## Calculated elastic constant C11, Young's modulus and Debye temperature for crystals of space group R-3m

Calculated elastic constant C11, Young's modulus and Debye temperature for 9 crystals of space group R-3m (MACE-MPA-0, MACE).

| crystal | C11 (GPa) | Young's modulus (GPa) | elastic Debye temperature (K) |
|---|---|---|---|
| Nb3Al | 271.8 | 150.8 | 357.5 |
| Sn3PbS4 | 83.1 | 57.9 | 223.6 |
| Sc2Al2InN5 | 394.7 | 282.8 | 700.7 |
| Y4CdAgHg2 | 102.2 | 69.8 | 207.2 |
| FePd4 | 241.6 | 147.9 | 308.4 |
| YSc2GaN4 | 326.4 | 247.6 | 621.0 |
| KLuTe2 | 54.0 | 41.2 | 173.7 |
| ZnPbTe2 | 55.2 | 29.2 | 129.3 |
| ZnCoTe2 | 102.0 | 65.1 | 219.3 |

Of all entries, Sc2Al2InN5 shows the highest Debye temperature (700.7 K) and ZnPbTe2 the lowest (129.3 K). Where the Debye temperature is higher, the Young's modulus tends to be higher as well. Against the trend, Sn3PbS4 has a Young's modulus of 57.9 GPa, lower than the 69.8 GPa of Y4CdAgHg2, even though its Debye temperature of 223.6 K is higher than the 207.2 K of Y4CdAgHg2. Mean Debye temperature: 174.1 K for the 3 crystals that contain tellurium, 403.1 K for the rest.